This entry records calculated net spin moment per atom and density of states near the Fermi level for 7 films that contain cobalt. All values were obtained with rSCAN as implemented in GPAW. Structural relaxation was carried out separately, with PBEsol, before the present calculations.

| crystal | crystal structure | film | net moment per atom (μB) | DOS within 0.2 eV of the Fermi level (states/eV per atom) |
|---|---|---|---|---|
| Co3Se4(001) | C2/m | 5.3 Å | 0.365 | 0.70 |
| BeCo(110) | CsCl type | 7.3 Å | 0.458 | 0.75 |
| Co3Cu(001) | – | 8 Å, Cu at the surface | 1.359 | 0.87 |
| MnGaCo2(110) | Heusler | 4.0 Å | 1.647 | 0.89 |
| FeCo3(001) | – | 8 Å, Fe at the surface | 2.029 | 0.77 |
| Fe2CoPt(110) | Pmmm | 4.2 Å | 2.122 | 0.77 |
| MnCo3(001) | – | 8 Å, Mn at the surface | 2.226 | 1.00 |

Crystals with a higher density of states near the Fermi level tend to have a larger net spin moment per atom as well. MnGaCo2(110) and Fe2CoPt(110) run against this tendency. MnGaCo2(110) has the higher density of states near the Fermi level of the two (0.89 states/eV per atom against 0.77 states/eV per atom), yet its net spin moment per atom is smaller (1.647 μB against 2.122 μB). Of the crystals in the table, MnCo3(001) has the largest net spin moment per atom (2.226 μB) and Co3Se4(001) the smallest (0.365 μB).